Volume per atom and density of states near the Fermi level of crystals of three elements

We calculate the volume per atom and density of states near the Fermi level of 17 crystals of three elements with PBE in VASP, and the following table reports the results.

| crystal | structure | volume per atom (Å³) | DOS within 0.2 eV of the Fermi level (states/eV per atom) |
|---|---|---|---|
| CoNiB2 | P2_1/m | 7.93 | 0.5 |
| MnZnBe4 | F-43m | 9.52 | 0.3 |
| ZrHf2Nb | Pmm2 | 21.52 | 1.2 |
| CoAg2Sn | Pmm2 | 17.49 | 0.7 |
| Al3Ru2W3 | Pmm2 | 14.91 | 0.5 |
| GePbC2 | R3m | 18.20 | 0.3 |
| TaW3N4 | P-3m1 | 10.44 | 0.3 |
| In3Ag3Sn2 | Pmm2 | 24.02 | 0.4 |
| TiSiGe | C2/c | 15.16 | 0.4 |
| ScNbSn4 | F222 | 22.29 | 0.4 |
| MnFeNi2 | Pmmm | 11.84 | 0.9 |
| NiPdGe | P4/nmm | 13.91 | 0.2 |
| Cu2AgSn | Heusler | 16.25 | 0.2 |
| WSiN2 | P3m1 | 10.57 | 0.1 |
| Nb2Cu3Ag | R-3m | 14.96 | 1.6 |
| CoAgGe2 | Pmn2_1 | 16.78 | 0.5 |
| In3Cd2Ag3 | P-6m2 | 21.87 | 0.3 |

We find no clear connection between the density of states near the Fermi level and the volume per atom of these crystals. For the volume per atom, In3Ag3Sn2 marks the upper end of the table at 24.02 Å³, and CoNiB2 marks the lower end at 7.93 Å³. For the 4 crystals that contain tin, the volume per atom averages 20.01 Å³. The remaining crystals average 14.43 Å³.